## Crystals that contain tin and their calculated mean nearest-neighbour distances

For 17 crystals that contain tin, the mean nearest-neighbour distances given below were obtained from PBEsol calculations performed with GPAW. The values of the mean atomic mass derive from the formula of each crystal, not from the calculations.

| crystal | mean nearest-neighbour distance (Å) | mean atomic mass (u) |
|---|---|---|
| Si2Ge3Sn (I-4m2) | 2.4564 | 65 |
| Ge2Sn4Te3Se3 (P3m1) | 2.9046 | 103 |
| Co2PtSnO4 (C2/m) | 1.9484 | 62 |
| Si4Ge5Sn3C4 (Cm) | 2.1226 | 55 |
| Ge3Sn5C4 (P3m1) | 2.1346 | 72 |
| NbSiSnC (Pmn2_1) | 2.1979 | 63 |
| Ge13Sn3 (Cm) | 2.4907 | 81 |
| SnPbTe2 (P4/nmm) | 3.1449 | 145 |
| Si4Ge5Sn (Imm2) | 2.4220 | 59 |
| SiGe7Sn2 (Imm2) | 2.4867 | 77 |
| InAuPdSn (P3m1) | 2.7324 | 134 |
| GeSnC2 (Cm) | 2.0282 | 54 |
| Ge2SnTe3 (P1) | 2.8625 | 108 |
| CaLiSn (P6_3/mmc) | 3.0989 | 55 |
| Cu2AuPdSn2 (I4mm) | 2.6532 | 111 |
| Si2Ge3Sn2C (Amm2) | 2.2589 | 65 |
| GeSn3C2 (Imm2) | 2.2588 | 75 |

The mean nearest-neighbour distance ranges from 1.9484 Å for Co2PtSnO4 to 3.1449 Å for SnPbTe2. There is a tendency for the mean atomic mass to increase along with the mean nearest-neighbour distance: crystals with a larger mean nearest-neighbour distance mostly have a higher mean atomic mass.

Not all crystals follow this pattern. The mean nearest-neighbour distance is larger for CaLiSn (3.0989 Å) than for GeSn3C2 (2.2588 Å), whereas the mean atomic mass of CaLiSn (55 u) is lower than that of GeSn3C2 (75 u). Despite a similar mean nearest-neighbour distance, 3.1449 Å for SnPbTe2 and 3.0989 Å for CaLiSn, the two crystals differ considerably in mean atomic mass: 145 u and 55 u.